Calculated Young's modulus, basal-plane Drude plasma energy and basal-plane product of resistivity and mean free path of crystals that contain tantalum

VASP 6.6.1 calculations with PBEsol gave the Young's modulus, basal-plane Drude plasma energy and basal-plane product of resistivity and mean free path of the 15 crystals that contain tantalum tabulated below.

```
crystal,Young's modulus (GPa),basal-plane Drude plasma energy (eV),basal-plane product of resistivity and mean free path (×10⁻¹⁶ Ω m²)
TaWGe (I4mm),217,5.24,10.52
ZrTaN2 (P-3m1),480,5.91,7.89
TaSi2 (I4/mmm),354,6.00,11.80
TaVC2 (P-3m1),452,4.01,11.97
TaNi (P4/nmm),231,5.21,9.06
TaV2CN2 (P3m1),532,4.21,9.28
Ta2Al3Pt (R-3m),303,3.77,16.43
TaAlCoPt (P4mm),284,4.70,11.10
TaAl3Ni2 (P4/mmm),225,4.74,13.01
Hf2TaC3 (P-3m1),514,5.18,13.39
TaNi2Si2 (I4/mmm),221,3.67,14.77
HfTaN (P4/nmm),226,6.27,8.99
TaNbAg2 (P4/mmm),110,7.78,5.42
TaNbW2 (P4mm),275,7.89,6.70
Hf2TaC2N (P3m1),477,5.82,10.64
```

The basal-plane Drude plasma energy and the Young's modulus show no clear relation in this table. With almost equal basal-plane Drude plasma energy, 5.24 eV for TaWGe and 5.18 eV for Hf2TaC3, the two differ clearly in Young's modulus: 217 GPa against 514 GPa.